Calculated band gap and refractive index for crystals that contain boron

What follows is a table of band gap and refractive index for 10 crystals that contain boron, all of it calculated with PBE in Quantum ESPRESSO. Before these calculations, I had relaxed the crystal structures with PBEsol.

```
crystal     structure  band gap (eV)  long-wavelength refractive index
Al3BN4          P-43m           3.37                              2.20
BSb          wurtzite           0.84                              3.31
BP        zinc blende           1.23                              3.02
AlBO3            R-3c           5.92                              1.78
GaBO3            R-3c           4.25                              1.93
Al2GaBN4           Pm           3.72                              2.24
AlBN2          Pmc2_1           4.08                              2.18
AlBPN      I2_12_12_1           0.64                              3.31
AlBN2           P-4m2           3.08                              2.19
BN           wurtzite           5.25                              2.13
```

As a rule of thumb, the refractive index and the band gap pull in opposite directions here: where the refractive index is higher, the band gap tends to be smaller. The rule does not hold for Al2GaBN4 compared with AlBN2 (P-4m2). Its refractive index is higher (2.24 versus 2.19), but its band gap is larger (3.72 eV versus 3.08 eV). Band gaps from PBE tend to fall below the measured ones.